These 8 crystals that contain nitrogen are listed with their band gaps, which we calculated with r2SCAN in VASP. Before these calculations, the structures had been relaxed with PBEsol. Unlike the other columns, the mean atomic mass is fixed by the formula rather than calculated.

<table>
<tr><th>crystal</th><th>structure</th><th>band gap (eV)</th><th>mean atomic mass (u)</th></tr>
<tr><td>ScAlB2N4</td><td>Pm</td><td>2.379</td><td>18.70</td></tr>
<tr><td>Al7InN8</td><td>Cm</td><td>3.761</td><td>25.98</td></tr>
<tr><td>Al5GaP3N3</td><td>Cm</td><td>0.756</td><td>28.30</td></tr>
<tr><td>NbNO</td><td>P2_1/c</td><td>1.943</td><td>40.97</td></tr>
<tr><td>TiMoN2</td><td>P-6</td><td>0.000</td><td>42.96</td></tr>
<tr><td>Zr3CN2</td><td>Immm</td><td>0.000</td><td>52.28</td></tr>
<tr><td>AlGaSbN</td><td>Pmm2</td><td>0.000</td><td>58.12</td></tr>
<tr><td>ZrTiTaN3</td><td>P3m1</td><td>0.000</td><td>60.34</td></tr>
</table>

The mean band gap is 1.724 eV for the 4 crystals that contain aluminium and 0.486 eV for all the others. A larger band gap usually comes with a lower mean atomic mass here, with some exceptions. Al7InN8 breaks this: its band gap is larger than that of ScAlB2N4, 3.761 eV against 2.379 eV, yet its mean atomic mass is higher, 25.98 u against 18.70 u.